**Computed density of states near the Fermi level and work function of films with (010) faces**

All values in this table were calculated with PBEsol, using VASP. It covers the density of states near the Fermi level and work function of 13 films with (010) faces.

```json
[
  {"crystal": "Zr4CN3(010)", "crystal structure": "C2/m", "film": "6.5 Å", "DOS within 0.2 eV of the Fermi level (states/eV per atom)": 0.47, "work function (eV)": 3.15},
  {"crystal": "Al2Cu(010)", "crystal structure": "Cmmm", "film": "11.6 Å", "DOS within 0.2 eV of the Fermi level (states/eV per atom)": 0.37, "work function (eV)": 4.50},
  {"crystal": "NiPdSi2(010)", "crystal structure": "–", "film": "12 Å, Pd at the surface", "DOS within 0.2 eV of the Fermi level (states/eV per atom)": 0.46, "work function (eV)": 4.37},
  {"crystal": "Ba6SiGe3Sb2(010)", "crystal structure": "–", "film": "8 Å, Sb at the surface", "DOS within 0.2 eV of the Fermi level (states/eV per atom)": 0.89, "work function (eV)": 3.21},
  {"crystal": "VNi2(010)", "crystal structure": "Immm", "film": "3.5 Å", "DOS within 0.2 eV of the Fermi level (states/eV per atom)": 2.16, "work function (eV)": 4.70},
  {"crystal": "TiO(010)", "crystal structure": "C2/m", "film": "8.3 Å", "DOS within 0.2 eV of the Fermi level (states/eV per atom)": 0.40, "work function (eV)": 2.84},
  {"crystal": "W2Si3Ge(010)", "crystal structure": "Amm2", "film": "6.9 Å", "DOS within 0.2 eV of the Fermi level (states/eV per atom)": 0.68, "work function (eV)": 4.41},
  {"crystal": "CuAg2Sn(010)", "crystal structure": "P2_1/m", "film": "4.6 Å", "DOS within 0.2 eV of the Fermi level (states/eV per atom)": 0.52, "work function (eV)": 4.48},
  {"crystal": "Al2CoPt(010)", "crystal structure": "Pmc2_1", "film": "10.3 Å", "DOS within 0.2 eV of the Fermi level (states/eV per atom)": 0.75, "work function (eV)": 4.92},
  {"crystal": "VWSi3Ge(010)", "crystal structure": "Amm2", "film": "6.8 Å", "DOS within 0.2 eV of the Fermi level (states/eV per atom)": 0.79, "work function (eV)": 4.31},
  {"crystal": "LaAu(010)", "crystal structure": "Cmcm", "film": "11.4 Å", "DOS within 0.2 eV of the Fermi level (states/eV per atom)": 1.02, "work function (eV)": 2.77},
  {"crystal": "NiCu5(010)", "crystal structure": "Cmmm", "film": "21.2 Å", "DOS within 0.2 eV of the Fermi level (states/eV per atom)": 0.40, "work function (eV)": 4.76},
  {"crystal": "Ru2P(010)", "crystal structure": "Pnma", "film": "7.7 Å", "DOS within 0.2 eV of the Fermi level (states/eV per atom)": 1.10, "work function (eV)": 4.98}
]
```

The data showed no consistent trend between the density of states near the Fermi level and the work function. Of all entries, Ru2P(010) had the largest work function (4.98 eV) and LaAu(010) the smallest (2.77 eV).